## Computed elastic constant C11, volume per atom, elastic constant C33 and longitudinal speed of sound for crystals of two elements

The table collects the calculated elastic constant C11, volume per atom, elastic constant C33 and longitudinal speed of sound of 15 crystals of two elements, obtained with PET-MAD-S 1.6 as implemented in UPET 0.3.1.

```
crystal  structure  C11 (GPa)  volume per atom (Å³)  C33 (GPa)  longitudinal speed of sound (km/s)
MgSe      wurtzite         73                26.387         73                                 4.7
GeS2        P3_121         40                23.407        103                                 3.9
ZrAg5       P4/mmm        112                18.337        116                                 3.7
Ca2As       I4/mmm         83                27.061        122                                 5.3
LiAu4         R-3m        161                16.854        127                                 2.9
Si7Ge        I-42m        138                20.463        138                                 7.6
Zr5As4    P6_3/mcm        230                18.978        158                                 5.3
Ag3Au2        R-3m        150                17.550        161                                 3.2
TaAs         P-62m        142                20.061        196                                 4.0
NbAs     NiAs type        197                17.527        243                                 5.4
NbMo     CsCl type        270                16.853        270                                 5.0
NbS      NiAs type        232                15.665        283                                 6.6
Nb4Al3      P6/mmm        278                16.725        337                                 6.7
GaN       wurtzite        348                11.371        378                                 7.4
WP         WC type        374                14.517        487                                 5.9
```

The highest elastic constant C11 in the table is found for WP (374 GPa), and the lowest elastic constant C11 for GeS2 (40 GPa). Crystals with a higher elastic constant C11 tend to have a higher elastic constant C33 as well. Counter to the trend, LiAu4 shows an elastic constant C33 of 127 GPa, which is lower than the 196 GPa found for TaAs, even though LiAu4 has the higher elastic constant C11 (161 GPa against 142 GPa).